### Calculated electron affinity and ionisation energy of films with (110) faces

The table below gathers 10 films with (110) faces and gives their electron affinity and ionisation energy, all calculated with HSE06@PBE in GPAW 26.7.0. The geometry of each crystal came from an earlier relaxation with PBE, a method other than the one used for the values here.

\begin{tabular}{lrrrr}
\hline
crystal & crystal structure & film & electron affinity (eV) & ionisation energy (eV) \\
\hline
Cs2SnI4Br2(110) & Imm2 & 13.7 Å & 4.958 & 6.4 \\
BaTe(110) & rock salt & 7.5 Å & 2.424 & 4.1 \\
CsKTe3(110) & Cmc2\_1 & 13.9 Å & 3.531 & 4.8 \\
Na4H3F(110) & P4/mmm & 12.0 Å & 0.760 & 5.1 \\
CsRbGeF6(110) & F-43m & 9.5 Å & 1.914 & 10.0 \\
CaHF(110) & half-Heusler & 11.6 Å & 0.778 & 5.7 \\
ZnCl2(110) & I-42d & 8.3 Å & 3.638 & 8.8 \\
NaAlAsI(110) & Fmmm & 5.9 Å & 3.483 & 4.9 \\
ZnS(110) & zinc blende & 3.8 Å & 3.055 & 7.0 \\
BaSrO2(110) & P4/mmm & 10.9 Å & 0.998 & 4.3 \\
\hline
\end{tabular}

The highest ionisation energy in the table belongs to CsRbGeF6(110), at 10.0 eV, while BaTe(110) sits at the other end with 4.1 eV. Comparing the electron affinity with the ionisation energy reveals no obvious pattern among these crystals.